The table below lists the distance to the site's neighbours, change in volume per atom and maximum gap near the Fermi level of 13 point defects in crystals that contain molybdenum, all calculated with r2SCAN+D3(BJ) in the unnamed code.

| crystal | crystal structure | defect | mean distance to neighbours (Å) | change in volume (%) | max. gap near the Fermi level (eV) |
|---|---|---|---|---|---|
| Mo2Te3Se | P3m1 | Br-doped, cell of 24 atoms | 2.6559 | 0.8 | 0.54 |
| WMoS4 | P-3m1 | P-doped, cell of 48 atoms | 2.4069 | −0.4 | 0.34 |
| MoSe2 | P6_3/mmc | Sc-doped, cell of 24 atoms | 2.6024 | 1.9 | 0.46 |
| WMoSeS3 | P3m1 | V-doped, cell of 24 atoms | 2.3620 | −1.1 | 0.71 |
| Mo3TeSeS4 | Cm | P-doped, cell of 45 atoms | 2.4050 | −0.9 | 0.79 |
| MoTe4Br | P-1 | Sb-doped, cell of 24 atoms | 2.8315 | −0.9 | 0.75 |
| SrMoO4 | I4_1/a | Ba-doped, cell of 48 atoms | 2.6864 | 1.8 | 4.19 |
| MoS2 | P6_3/mmc | 12.5% Cu | 2.4083 | 0.7 | 0.32 |
| MoSeS | P6_3mc | Bi-doped, cell of 24 atoms | 2.6779 | 5.3 | 0.21 |
| Mo4Se5S3 | Cm | Ta-doped, cell of 24 atoms | 2.5242 | 0.4 | 0.48 |
| W3MoS8 | Pmm2 | As-doped, cell of 24 atoms | 2.5198 | −0.1 | 0.74 |
| Ba2ZnMoO6 | Fm-3m | N-doped, cell of 40 atoms | 1.9160 | 0.4 | 1.84 |
| Mo4TeSe4S3 | Pm | As-doped, cell of 24 atoms | 2.5235 | −1.0 | 0.38 |

Ba-doped SrMoO4 came out with the largest maximum gap near the Fermi level (4.19 eV), while Bi-doped MoSeS had the smallest maximum gap near the Fermi level (0.21 eV). The change in volume per atom and the maximum gap near the Fermi level did not follow each other in any clear way here. Mean maximum gap near the Fermi level: 0.50 eV for the 8 crystals that contain sulfur, 1.56 eV for the others.